## A table of crystals of space group P4/mmm with their mean nearest-neighbour distance and formation energy

We calculated the mean nearest-neighbour distance and formation energy of 12 crystals of space group P4/mmm with PBEsol in VASP 6.6.1, and the table collects the results.

```
crystal,mean nearest-neighbour distance (Å),formation energy (eV/atom)
HfVO4,2.09,-2.82
Sr2NbInO6,2.14,-2.64
Li2TaNbO6,2.11,-2.58
ScAl2BiO6,1.98,-2.56
NaLaMn2O6,2.02,-2.26
TiAl2Bi3O9,2.04,-2.14
ZrSn2Pb3O9,2.21,-1.82
La2TiCoS6,2.42,-1.43
HfNbRu4Si4,2.46,-0.59
Zn3CdTe3Se,2.81,-0.20
Ti3GeSnC3,2.25,0.12
Ta4CoNi,2.54,0.31
```

Among these crystals, ScAl2BiO6 has the smallest mean nearest-neighbour distance, 1.98 Å, while that of Zn3CdTe3Se is largest, 2.81 Å. Comparing any two crystals, the one with the larger mean nearest-neighbour distance usually has the higher formation energy too. The tendency does not hold for HfVO4 and ScAl2BiO6. Although HfVO4 has the larger mean nearest-neighbour distance, 2.09 Å compared with 1.98 Å, its formation energy of -2.82 eV/atom is lower than the -2.56 eV/atom of ScAl2BiO6. A second case of this kind involves Sr2NbInO6 and NaLaMn2O6. Here Sr2NbInO6 has the larger mean nearest-neighbour distance (2.14 Å versus 2.02 Å), and still the formation energy of Sr2NbInO6, -2.64 eV/atom, is lower than that of NaLaMn2O6, -2.26 eV/atom.